**Minimum direct gap and effective electron mass of crystals of two elements**

In the following table, 7 crystals of two elements are compared by their minimum direct gap and effective electron mass. These values come from calculations with LDA in Elk. For the relaxation of the crystal structures, rev-vdW-DF2 was used, a different method from the one behind these values. It should be said that the mean atomic mass is taken from the formula and not from the calculations.

```json
[
  {"crystal": "ZrS2", "structure": "CdI2 type", "minimum direct gap (eV)": 1.382, "electron mass (mₑ)": 0.57, "mean atomic mass (u)": 51.78},
  {"crystal": "GaN", "structure": "P-6m2", "minimum direct gap (eV)": 1.631, "electron mass (mₑ)": 0.17, "mean atomic mass (u)": 41.87},
  {"crystal": "PbO", "structure": "P4/nmm", "minimum direct gap (eV)": 2.135, "electron mass (mₑ)": 0.32, "mean atomic mass (u)": 111.60},
  {"crystal": "GaN", "structure": "P6_3/mmc", "minimum direct gap (eV)": 1.669, "electron mass (mₑ)": 0.20, "mean atomic mass (u)": 41.87},
  {"crystal": "BN", "structure": "P-6m2", "minimum direct gap (eV)": 4.265, "electron mass (mₑ)": 0.84, "mean atomic mass (u)": 12.41},
  {"crystal": "AlN", "structure": "P6_3/mmc", "minimum direct gap (eV)": 2.591, "electron mass (mₑ)": 0.30, "mean atomic mass (u)": 20.49},
  {"crystal": "BN", "structure": "P6_3/mmc", "minimum direct gap (eV)": 3.390, "electron mass (mₑ)": 0.51, "mean atomic mass (u)": 12.41}
]
```

BN (P-6m2) has the largest minimum direct gap in the table (4.265 eV), while the smallest minimum direct gap belongs to ZrS2 (1.382 eV). When the crystals are compared, those with a larger minimum direct gap usually show a lower mean atomic mass, though there may be exceptions.

PbO departs from this tendency: its minimum direct gap is larger than that of GaN (P-6m2) (2.135 eV against 1.631 eV), yet its mean atomic mass is higher (111.60 u against 41.87 u). For BN (P6_3/mmc) 3.390 eV, AlN 2.591 eV, GaN (P6_3/mmc) 1.669 eV, where only one element is replaced by the next one down its group, the minimum direct gap goes down with each step.